### Films with (100) faces and their surface energy and mean nearest-neighbour distance

Calculations with CHGNet 0.3.0, carried out in the chgnet package, yielded the surface energy and mean nearest-neighbour distance of the 9 films with (100) faces shown in the table.

```
crystal,crystal structure,film,surface energy (J/m²),mean nearest-neighbour distance (Å)
SnPb4Te4Se(100),Imm2,9.1 Å,0.1,2.984
BiVO4(100),P4/nbm,11.2 Å,0.2,1.853
Zn4CdSe5(100),I-4m2,6.1 Å,0.2,2.458
Al2BAsP2(100),Imm2,3.7 Å,0.4,2.089
CoSbS(100),Pmn2_1,9.0 Å,0.6,2.259
HfSnO4(100),Cmmm,6.8 Å,0.7,2.014
TaPt3(100),Pmmn,4.6 Å,0.8,2.643
CeFeSi(100),P4/nmm,4.0 Å,0.9,2.425
ZrCuSi2(100),P4/nmm,7.4 Å,1.3,2.442
```

Among the crystals listed, ZrCuSi2(100) has the highest surface energy, at 1.3 J/m², and SnPb4Te4Se(100) the lowest, at 0.1 J/m². Within this set, the surface energy gives no clear indication of the mean nearest-neighbour distance.